# Films with (11-20) faces that contain antimony, electron affinity, ionisation energy and mean nearest-neighbour distance

Calculated electron affinity, ionisation energy and mean nearest-neighbour distance for 13 films with (11-20) faces that contain antimony (PBE, VASP).

| crystal | crystal structure | film | electron affinity (eV) | ionisation energy (eV) | mean nearest-neighbour distance (Å) |
|---|---|---|---|---|---|
| LaYSb2(11-20) | R-3m | 4.5 Å | 3.5 | 4.15 | 3.009 |
| In2SbP(11-20) | R3m | 4.4 Å | 3.6 | 5.08 | 2.603 |
| Al2GaSbAs2(11-20) | P3m1 | 4.2 Å | 3.7 | 5.34 | 2.467 |
| Al2Ga3Sb5(11-20) | R3m | 4.4 Å | 3.8 | 4.94 | 2.645 |
| InSb(11-20) | wurtzite | 9.4 Å | 3.8 | 4.77 | 2.847 |
| AlInSbP(11-20) | P3m1 | 8.5 Å | 3.9 | 4.87 | 2.515 |
| LuScBiSb(11-20) | R3m | 6.4 Å | 4.0 | 4.06 | 2.943 |
| Li2NbSbO6(11-20) | R-3 | 5.2 Å | 4.1 | 6.58 | 1.918 |
| AlGaSbAs(11-20) | P3m1 | 6.3 Å | 4.4 | 5.05 | 2.524 |
| GaInSb2(11-20) | R3m | 6.8 Å | 4.4 | 4.61 | 2.735 |
| Al3GaSb4(11-20) | R3m | 6.6 Å | 4.8 | 4.82 | 2.690 |
| Al3SbAsP(11-20) | P3m1 | 6.2 Å | 5.0 | 5.11 | 2.451 |
| Al5Sb2P3(11-20) | R3m | 6.1 Å | 5.0 | 5.09 | 2.424 |

The highest ionisation energy in the table is that of Li2NbSbO6(11-20) (6.58 eV), the lowest that of LuScBiSb(11-20) (4.06 eV). Where the mean nearest-neighbour distance is larger, the ionisation energy tends to be lower. The trend fails for In2SbP(11-20) and AlInSbP(11-20). Although the mean nearest-neighbour distance of In2SbP(11-20) is larger (2.603 Å, against 2.515 Å), its ionisation energy is higher, at 5.08 eV against 4.87 eV. Al2GaSbAs2(11-20) and Al5Sb2P3(11-20) likewise break the pattern. Although the mean nearest-neighbour distance of Al2GaSbAs2(11-20) is larger (2.467 Å against 2.424 Å), its ionisation energy is higher (5.34 eV against 5.09 eV).